### Volume per atom and minimum optical phonon frequency for a set of crystals of space group Pmm2

For each of 12 crystals of space group Pmm2, the table lists the volume per atom and minimum optical phonon frequency. These are computed values, obtained with MACE-MPA-0 as implemented in MACE.

| crystal | volume per atom (Å³) | min. optical phonon at Γ (cm⁻¹) |
|---|---|---|
| CdHgPBr | 30.99 | 46.7 |
| Cd4SeS3 | 27.22 | 37.5 |
| K2TaNbS6 | 25.28 | 21.9 |
| Zr4Hf3Si | 21.49 | 21.2 |
| GaSbAsN | 20.10 | -99.8 |
| CdCuSnO3 | 18.38 | 29.5 |
| Sr2CdGeO5 | 15.95 | -254.8 |
| Ca2SnPbO6 | 15.82 | -57.4 |
| HfTi2MoSi4 | 15.38 | -68.0 |
| Zr3NbO8 | 11.49 | 52.8 |
| MnFeCo2Ni4 | 11.32 | 134.8 |
| Na2MgGeO4 | 10.87 | -287.2 |

No crystal in the table exceeds the minimum optical phonon frequency of MnFeCo2Ni4, which is 134.8 cm⁻¹, and none falls below that of Na2MgGeO4, which is -287.2 cm⁻¹. We see no clear connection between the volume per atom and the minimum optical phonon frequency of these crystals. The mean minimum optical phonon frequency is -103.4 cm⁻¹ for the 5 crystals that contain oxygen and 13.5 cm⁻¹ for all others. By convention, imaginary phonon frequencies are listed in the table as negative numbers. Any such entry indicates that the structure, as built here, is not stable.